### Computed elastic constant C11, elastic constant C13, shear modulus and formation energy in crystals that contain aluminium

The following 12 crystals that contain aluminium are listed with their elastic constant C11, elastic constant C13, shear modulus and formation energy, as calculated with MACE-MPA-0+D3(BJ) in the program MACE.

| crystal | structure | C11 (GPa) | C13 (GPa) | shear modulus (GPa) | formation energy (eV/atom) |
|---|---|---|---|---|---|
| AlInS3 | R32 | 143 | 62 | 32.4 | -0.882 |
| Al5InP6 | P31m | 149 | 53 | 39.9 | -0.502 |
| Al3AsP2 | P3m1 | 162 | 61 | 40.2 | -0.528 |
| Al3GaS6 | R3 | 172 | 62 | 43.1 | -1.028 |
| ScAlIn2O6 | P-6m2 | 255 | 104 | 69.6 | -2.600 |
| ZnAl2SnO6 | P-3m1 | 283 | 77 | 62.4 | -2.326 |
| ZrAl2PbO6 | P4/mmm | 316 | 106 | 120.4 | -2.712 |
| YAlO3 | R32 | 318 | 122 | 78.5 | -3.329 |
| La2AlGaO6 | R-3 | 320 | 106 | 93.4 | -3.262 |
| SrZrAl2O6 | P4/mmm | 345 | 103 | 133.8 | -3.158 |
| LuAl2GaO6 | R3 | 359 | 114 | 95.4 | -3.082 |
| ScAl2GaN4 | P4mm | 447 | 160 | 139.5 | -1.173 |

The elastic constant C11 generally follows the shear modulus. A higher shear modulus usually comes with a higher elastic constant C11, though not in every case. The trend does not hold everywhere. Compared with La2AlGaO6, ZrAl2PbO6 has a higher shear modulus (120.4 GPa against 93.4 GPa), but its elastic constant C11 is lower (316 GPa against 320 GPa). The highest shear modulus in the table belongs to ScAl2GaN4 (139.5 GPa), the lowest to AlInS3 (32.4 GPa).

These calculations say nothing about whether each crystal can be made, and some of the crystals exist only on paper.